**Crystals of space group Fm-3m: volumes per atom**

What follows is a table of volumes per atom for 13 crystals of space group Fm-3m, computed with PBE in VASP. Only the mean atomic mass is not a calculated value here. It is taken from the formula of each crystal.

| crystal | mean atomic mass (u) | volume per atom (Å³) |
|---|---|---|
| BePtBr6 | 85.44 | 31.28 |
| NiSi3 | 35.74 | 13.44 |
| B6N | 11.27 | 7.44 |
| ZnS7 | 36.23 | 16.65 |
| BeCl3 | 28.84 | 18.17 |
| RbAl3 | 41.60 | 23.94 |
| TiSb3 | 103.29 | 24.09 |
| C3N | 12.51 | 6.89 |
| CsAs3 | 89.42 | 26.49 |
| BeTe6Br | 106.81 | 26.43 |
| Ti2OsC6 | 39.78 | 8.41 |
| NaCaSe6 | 67.11 | 39.22 |
| Dy3Br | 141.85 | 30.03 |

NaCaSe6 has the largest volume per atom in the table, at 39.22 Å³. The smallest volume per atom belongs to C3N, at 6.89 Å³. On the whole, the mean atomic mass goes up with the volume per atom: where the volume per atom is larger, the mean atomic mass is mostly higher too. Compare NaCaSe6 with BeTe6Br: the volume per atom is 39.22 Å³ for NaCaSe6 and 26.43 Å³ for BeTe6Br, so NaCaSe6 has the larger volume per atom. Even so, its mean atomic mass of 67.11 u is lower than the 106.81 u of BeTe6Br. Although RbAl3 and TiSb3 hardly differ in volume per atom (23.94 Å³, 24.09 Å³), they differ clearly in mean atomic mass (41.60 u, 103.29 u). The 3 crystals that contain bromine have a mean volume per atom of 29.25 Å³, the others one of 18.47 Å³.